Crystals that contain caesium: computed band gaps

I calculated the band gaps of 13 crystals that contain caesium with rSCAN in VASP. The results are in the table. The structures used here were relaxed beforehand with PBE. The mean atomic mass is not an output of the calculations but is fixed by the formula.

| crystal | structure | band gap (eV) | mean atomic mass (u) |
|---|---|---|---|
| CsAlH4 | I-4m2 | 4.97 | 27 |
| Cs2AgSbI6 | P4/mmm | 0.00 | 126 |
| CsPbF3 | cubic perovskite | 3.35 | 79 |
| Cs6Br4O | R-3c | 2.12 | 103 |
| Cs3K3ZnSe4 | P6_3mc | 1.97 | 82 |
| Cs6ZnSe4 | P6_3mc | 1.77 | 107 |
| CsLaIrO4 | I4mm | 0.00 | 75 |
| CsRbSb4S8 | P1 | 1.60 | 69 |
| CsSb2S4 | P-1 | 1.65 | 72 |
| CsSrAl7Ge | P4mm | 0.00 | 48 |
| CsI | CsCl type | 4.27 | 130 |
| CsPt2Se3 | R-3m | 1.18 | 127 |
| CsCuCl2 | Cmcm | 2.28 | 67 |

For this set, the mean atomic mass and the band gap appear unrelated.